The following table collects calculated formation energy, mean nearest-neighbour distance and density for 13 crystals that contain silicon. We obtain them with PW91 in SIESTA. The formula alone fixes the mean atomic mass, so this column does not depend on the calculations.

```
crystal      structure  formation energy (eV/atom)  mean nearest-neighbour distance (Å)  mean atomic mass (u)  density (g/cm³)
TiTa3Si4          Fmmm                      -0.296                               2.5988                    88            9.294
Si5Ge8Pb3         Pmm2                       0.177                               2.5333                    84            5.285
Ni2Ir2Si3Ge         Pm                      -0.494                               2.3756                    82            9.710
PdSi         NiAs type                      -0.348                               2.5241                    67            6.948
SrSi2Ge2         P-3m1                      -0.181                               2.6465                    58            4.053
Ni2SiGe         Pmn2_1                      -0.343                               2.3402                    55            6.909
Co2PtSi6          Immm                      -0.402                               2.3582                    53            6.269
Si9Pb            I-4m2                       0.142                               2.4205                    46            3.399
Co3NiSi8          Cmmm                      -0.414                               2.3251                    38            4.866
CrSi2           P6_422                      -0.277                               2.4792                    36            4.981
Ca2TiSiO6        Fm-3m                      -3.135                               1.9845                    25            3.982
SiC                R3m                      -0.258                               1.9053                    20            3.121
Si3N4            Fd-3m                      -1.148                               1.8247                    20            3.898
```

In most cases, a crystal with a larger mean nearest-neighbour distance also shows a higher mean atomic mass. CrSi2 runs against this tendency: its mean nearest-neighbour distance is larger than that of Ni2SiGe (2.4792 Å against 2.3402 Å), yet its mean atomic mass is lower (36 u against 55 u). Ni2Ir2Si3Ge and Co2PtSi6 have nearly the same mean nearest-neighbour distance (2.3756 Å and 2.3582 Å) but clearly different mean atomic masses (82 u and 53 u).